# Computed density, formation energy, effective hole mass and mean nearest-neighbour distance of crystals of space group Cm

The table below lists the density, formation energy, effective hole mass and mean nearest-neighbour distance of 11 crystals of space group Cm, all calculated with LDA in VASP 6.6.1.

| crystal | density (g/cm³) | formation energy (eV/atom) | hole mass (mₑ) | mean nearest-neighbour distance (Å) |
|---|---|---|---|---|
| Zn5CdTe3Se3 | 5.80 | -0.490 | 0.21 | 2.48 |
| Mg2Zn3CdO6 | 5.18 | -2.050 | 0.69 | 1.97 |
| Zn5CdSe3S3 | 5.09 | -0.717 | 0.32 | 2.36 |
| ScGaN2 | 4.91 | -1.338 | 0.52 | 1.97 |
| Cs2Pb2Br3Cl3 | 4.68 | -1.576 | 0.19 | 2.98 |
| Be6TeSe5 | 4.61 | -0.725 | 0.34 | 2.22 |
| Cs2Zn2Sb2SeS5 | 4.60 | -0.807 | 0.83 | 2.55 |
| Al3In3SbP5 | 4.11 | -0.332 | 0.25 | 2.42 |
| Al2Ga3As2P3 | 4.05 | -0.433 | 0.22 | 2.36 |
| ZrSiN2O | 3.89 | -2.033 | 1.44 | 1.77 |
| Na4SiGeO6 | 3.13 | -2.355 | 3.40 | 1.86 |

Cs2Pb2Br3Cl3 gave the largest mean nearest-neighbour distance of all the crystals listed (2.98 Å), and ZrSiN2O gave the smallest mean nearest-neighbour distance (1.77 Å). Crystals with a larger mean nearest-neighbour distance mostly had a smaller effective hole mass. Comparing Cs2Zn2Sb2SeS5 with Zn5CdSe3S3 went against the tendency: the mean nearest-neighbour distance of Cs2Zn2Sb2SeS5 was larger (2.55 Å against 2.36 Å), yet its effective hole mass was larger (0.83 mₑ against 0.32 mₑ).